## Comparing minimum optical phonon frequency and electronic permittivity in crystals that contain germanium

Let me start with what is in the table: 14 crystals that contain germanium and their minimum optical phonon frequency and electronic permittivity, each value from a VASP calculation with PBEsol.

| crystal | structure | min. optical phonon at Γ (cm⁻¹) | electronic relative permittivity |
|---|---|---|---|
| CaGeO3 | R-3 | 185.78 | 3.83 |
| HfPtGe | half-Heusler | 172.99 | 16.84 |
| Ca2SiGeN4 | I-4 | 149.60 | 5.36 |
| Hf2SiGeO8 | I-4 | 139.40 | 4.51 |
| Ba2ZrGeO6 | Fm-3m | 126.99 | 4.85 |
| ZrHf2GeO8 | I-42m | 90.52 | 5.01 |
| LiTlGeF6 | F-43m | 86.18 | 2.52 |
| HfGeO4 | C2/m | 80.92 | 3.96 |
| Hf2GeO6 | P-3m1 | 76.93 | 5.86 |
| GeO2 | P4_32_12 | 71.32 | 2.96 |
| Hf3Ge3N8 | R3 | 36.23 | 6.74 |
| HfSi2GeO8 | P-1 | 27.98 | 4.19 |
| Ti2GeO6 | C222 | -35.94 | 3.23 |
| TiGe2SnO6 | P4mm | -169.25 | 6.24 |

Sorting these crystals by minimum optical phonon frequency tells us nothing clear about their electronic permittivity. If we look down the minimum optical phonon frequency column, CaGeO3 has the highest minimum optical phonon frequency, 185.78 cm⁻¹, while TiGe2SnO6 has the lowest minimum optical phonon frequency, -169.25 cm⁻¹. So look at the table of phonon frequencies here. Whenever you see a negative number, read it as an imaginary frequency. That tells us the structure isn't stable in this form.